This table covers 9 crystals of space group P-31m. For each one it gives the formation energy, volume per atom and lattice parameter c. We calculated these with vdW-DF-cx, using SIESTA 5.4.2.

\begin{tabular}{lrrr}
\hline
crystal & formation energy (eV/atom) & volume per atom (Å³) & c (Å) \\
\hline
InGeTe3 & -0.182 & 31.5 & 7.050 \\
ScVI6 & -1.347 & 35.6 & 6.679 \\
VMoI6 & -0.739 & 34.0 & 6.389 \\
ScVBr6 & -1.668 & 28.9 & 6.296 \\
ScVCl6 & -1.934 & 24.8 & 6.054 \\
VMoBr6 & -1.025 & 27.5 & 5.988 \\
Zr10AlSnPb6 & -0.407 & 22.4 & 5.948 \\
Zr10AlCd6Sn & -0.142 & 21.3 & 5.824 \\
ScVF6 & -3.335 & 14.6 & 5.490 \\
\hline
\end{tabular}

In most cases, a larger lattice parameter c goes with a larger volume per atom. There may be exceptions. InGeTe3 and ScVI6 go against this trend. The lattice parameter c of InGeTe3 is larger (7.050 Å against 6.679 Å). But its volume per atom is smaller (31.5 Å³ against 35.6 Å³).